Calculated values of elastic constant C11, shear modulus and mean nearest-neighbour distance are tabulated for 11 crystals of space group I4/m. The method is PET-OMat-S and the program UPET.

```
crystal    C11 (GPa)  shear modulus (GPa)  mean nearest-neighbour distance (Å)
In2Te5            30                 14.3                               2.8928
Cu4W             211                 33.3                               2.5423
Ni4W             313                 90.0                               2.5352
Co4W             335                109.7                               2.4710
Co4NiSi10        235                 62.3                               2.3144
ThIn4C4          180                 40.7                               2.3043
Sc4GaN5          342                126.5                               2.2229
Sc4InN5          341                129.2                               2.2175
Ta4NbC4          505                161.5                               2.1445
HfTi4N5          486                146.1                               2.1124
V5CN4            475                143.9                               2.0196
```

The mean nearest-neighbour distance tends to fall as the shear modulus rises. Compare Ni4W with ThIn4C4: the shear modulus is 90.0 GPa and 40.7 GPa respectively, so Ni4W has the higher shear modulus, yet its mean nearest-neighbour distance is larger (2.5352 Å against 2.3043 Å). The extremes of mean nearest-neighbour distance are In2Te5 with 2.8928 Å and V5CN4 with 2.0196 Å.